The table lists the band gaps of 10 crystals that contain aluminium, calculated with evGW0@r2SCAN in VASP 6.6.1. The crystal structures were relaxed beforehand with r2SCAN, a different method from the one used for these values. The mean atomic mass follows from the chemical formula alone and did not need any calculation.

| crystal | band gap (eV) | mean atomic mass (u) |
|---|---|---|
| Al3GaO6 (R3) | 8.126 | 24.7 |
| Al2O3 (Cmc2_1) | 7.813 | 20.4 |
| Al3Ga2As4P (Imm2) | 2.029 | 55.1 |
| AlGa4In3N8 (Pm) | 1.769 | 47.6 |
| CaMgAlAgS4 (I-4) | 3.852 | 40.9 |
| MgAlGaO4 (Cm) | 6.283 | 26.4 |
| Al3SbAsP (Cm) | 1.711 | 51.4 |
| GaAlN2 (Pmc2_1) | 4.801 | 31.2 |
| AlN (wurtzite) | 6.227 | 20.5 |
| GaAl3N4 (P6_3mc) | 5.468 | 25.8 |

Of all the crystals listed, Al3GaO6 has the largest band gap (8.126 eV) and Al3SbAsP the smallest (1.711 eV). A larger band gap mostly goes with a lower mean atomic mass in this table. Compare Al3GaO6 with Al2O3. The band gap of Al3GaO6 is larger (8.126 eV against 7.813 eV), while its mean atomic mass is higher (24.7 u against 20.4 u).